Crystals that contain germanium: calculated Poisson's ratio and Debye temperature

This table collects PET-OMat-S results for the Poisson's ratio and Debye temperature of 10 crystals that contain germanium. I performed the calculations with UPET. Note on the mass column: these values follow from the formulas and were not computed.

| crystal | structure | Poisson's ratio | mean atomic mass (u) | elastic Debye temperature (K) |
|---|---|---|---|---|
| Zr2Si3GeN8 | R-3m | 0.3664 | 32 | 556.4 |
| MnFe6Ge | P4/mmm | 0.3220 | 58 | 421.2 |
| Co2SiGe3 | Pn-3m | 0.3383 | 61 | 352.9 |
| Si5GeSnC | Amm2 | 0.3367 | 43 | 343.4 |
| SrNiGe3 | I4mm | 0.2916 | 73 | 293.6 |
| ZrPdGe2 | Pmc2_1 | 0.3465 | 86 | 281.9 |
| Mn2CoCuGeSn | P3m1 | 0.3629 | 71 | 256.5 |
| Ge12SnPb3 | Pm | 0.2622 | 101 | 230.5 |
| Ag4SiGeS6 | P1 | 0.3594 | 60 | 221.7 |
| Pt4GeTe5 | R-3m | 0.3412 | 149 | 202.2 |

Crystals with a higher mean atomic mass tend to have a lower Debye temperature. An exception: SrNiGe3 has a higher mean atomic mass than Ag4SiGeS6 (73 u against 60 u), yet its Debye temperature of 293.6 K is higher than the 221.7 K of Ag4SiGeS6. At the upper end of the Debye temperature values lies Zr2Si3GeN8 with 556.4 K. At the lower end lies Pt4GeTe5 with 202.2 K.